## Sheets that contain oxygen, calculated electron affinity and ionisation energy

6 sheets that contain oxygen. Columns: electron affinity and ionisation energy. Values calculated with HSEsol, run in VASP. Crystal structures were relaxed with PBE+D3(BJ) before these calculations.

```json
[
  {"crystal": "Sb2Te2O", "form": "single layer", "electron affinity (eV)": 3.67, "ionisation energy (eV)": 5.06},
  {"crystal": "Hg6Si2O7", "form": "2 layers", "electron affinity (eV)": 3.92, "ionisation energy (eV)": 6.55},
  {"crystal": "Bi2S2O", "form": "2 layers", "electron affinity (eV)": 4.52, "ionisation energy (eV)": 5.39},
  {"crystal": "SnO2", "form": "parallel, O over O", "electron affinity (eV)": 5.73, "ionisation energy (eV)": 9.60},
  {"crystal": "V2O5", "form": "2 layers", "electron affinity (eV)": 7.10, "ionisation energy (eV)": 9.89},
  {"crystal": "NiO2", "form": "4 layers", "electron affinity (eV)": 7.13, "ionisation energy (eV)": 9.47}
]
```

The largest electron affinity belongs to NiO2 (7.13 eV) and the smallest to Sb2Te2O (3.67 eV). In most rows a higher ionisation energy goes with a larger electron affinity. Hg6Si2O7 vs Bi2S2O: the ionisation energy of Hg6Si2O7 is higher (6.55 eV vs 5.39 eV), its electron affinity smaller (3.92 eV vs 4.52 eV). Contrary to the trend.